### A comparison of density of states near the Fermi level and maximum atomic spin moment across crystals that contain nickel

This table collects calculated density of states near the Fermi level and maximum atomic spin moment for 18 crystals that contain nickel. The calculations were carried out in VASP 6.6.1 with r2SCAN. All structures had first been relaxed with PBEsol, and these relaxed structures were then used for the calculations.

```
crystal            DOS within 0.2 eV of the Fermi level (states/eV per atom)  max. spin moment of an atom (μB)
MnNi2Ge (Heusler)                                                       0.52                               3.7
FeNiB (Ima2)                                                            0.53                               2.4
Mn2FeNi3 (Pmmm)                                                         0.58                               3.4
FeCoNi2 (Pmmm)                                                          0.63                               2.9
Mn3Ni2AgP3 (Amm2)                                                       0.66                               3.2
LaNi5 (P6/mmm)                                                          0.69                               0.4
FeNi3 (Pmmn)                                                            0.69                               3.1
Fe4Ni (Fmmm)                                                            0.71                               2.7
MnFeNiPt (Pmmm)                                                         0.77                               3.6
FeNi3Pt4 (P4mm)                                                         0.90                               3.3
Co3Ni2Pd (P3m1)                                                         0.91                               2.0
CoNiPt (P3m1)                                                           0.96                               2.0
CoNi (R-3m)                                                             1.01                               1.9
NiRh (R-3m)                                                             1.01                               1.0
CoNi7 (Fm-3m)                                                           1.03                               1.9
CoNi8 (I4/mmm)                                                          1.03                               2.0
Co2Ni2Pd (R-3m)                                                         1.07                               2.0
NiIr (P-3m1)                                                            1.08                               0.8
```

The maximum atomic spin moment is largest for MnNi2Ge, at 3.7 μB, and smallest for LaNi5, at 0.4 μB. The data suggest that the maximum atomic spin moment tends to decrease as the density of states near the Fermi level increases, even if not every crystal follows this. MnFeNiPt and FeNiB are a case where the tendency fails, since MnFeNiPt has the higher density of states near the Fermi level (0.77 states/eV per atom compared with 0.53 states/eV per atom) but a maximum atomic spin moment that is larger (3.6 μB compared with 2.4 μB). Likewise, CoNi8 has a higher density of states near the Fermi level than LaNi5 (1.03 states/eV per atom and 0.69 states/eV per atom respectively), but the maximum atomic spin moment of CoNi8 is larger, with 2.0 μB against 0.4 μB. The mean maximum atomic spin moment is 3.5 μB for the 4 crystals that contain manganese and 2.0 μB for all the others.